# Change in volume per atom and distance to the site's neighbours for a set of point defects in crystals that contain sulfur

The change in volume per atom and distance to the site's neighbours in this table were calculated for 12 point defects in crystals that contain sulfur with PBEsol. The calculations were run in the unnamed plane-wave code.

| crystal | crystal structure | defect | change in volume (%) | mean distance to neighbours (Å) |
|---|---|---|---|---|
| Hg2SeS | P3m1 | Br-doped, cell of 32 atoms | 2.538 | 2.94 |
| In2S3 | R-3c | Br-doped, cell of 30 atoms | 3.024 | 2.94 |
| SrS3 | Aea2 | 25% Lu | -5.351 | 2.93 |
| Pb2SeS | P4/mmm | Ag-doped, cell of 32 atoms | -2.339 | 2.91 |
| ZnHgSeS | Pmm2 | I-doped, cell of 32 atoms | 2.863 | 2.90 |
| PbS | rock salt | Sb-doped, cell of 32 atoms | -0.633 | 2.83 |
| MgZn2CdS4 | P3m1 | Ga-doped, cell of 32 atoms | -0.344 | 2.40 |
| CuSbS2 | Pnma | Cr-doped, cell of 32 atoms | 0.666 | 2.34 |
| OsS2 | Pa-3 | P-doped, cell of 48 atoms | 0.269 | 2.31 |
| FePS | P2_1/c | 12.5% Si | 0.623 | 2.29 |
| Cd2HgS3 | Imm2 | Al-doped, −0.75% biaxial strain in the (001) plane, cell of 30 atoms | -0.516 | 2.29 |
| BeCd3S4 | P-43m | As-doped, cell of 32 atoms | 0.801 | 2.23 |

The change in volume per atom does not follow the distance to the site's neighbours in any clear way here. Of all entries, SrS3 with 25% Lu has the smallest change in volume per atom at -5.351 %, and Br-doped In2S3 the largest at 3.024 %. Br-doped In2S3 and SrS3 with 25% Lu have nearly the same distance to the site's neighbours, 2.94 Å and 2.93 Å, but clearly different changes in volume per atom, 3.024 % and -5.351 %.